For 10 crystals that contain phosphorus, the basal-plane thermal expansion coefficient at 300 K and shear modulus given here come from PET-OMAD-S calculations run in UPET 0.3.1.

| crystal | structure | basal-plane thermal expansion coefficient at 300 K (×10⁻⁶/K) | shear modulus (GPa) |
|---|---|---|---|
| AlBPN | P3m1 | 3.98 | 101.24 |
| AlGa2P3 | P3m1 | 3.55 | 44.03 |
| AlGa3P4 | R3m | 3.99 | 44.26 |
| Al2BP3 | P3m1 | 3.34 | 51.63 |
| Al2InP2N | P3m1 | 4.37 | 42.06 |
| GaBP2 | R3m | 6.65 | 65.10 |
| BPO4 | I-4 | 5.60 | 59.75 |
| LuYP2O8 | I-4m2 | 7.15 | 70.88 |
| K4CdAsP | R3m | 20.51 | 7.58 |
| AlBPN | R3m | 4.28 | 101.22 |

No clear link between basal-plane thermal expansion coefficient at 300 K and shear modulus appears among these crystals. The mean basal-plane thermal expansion coefficient at 300 K is 3.92 ×10⁻⁶/K for the 6 crystals that contain aluminium and 9.98 ×10⁻⁶/K for all others.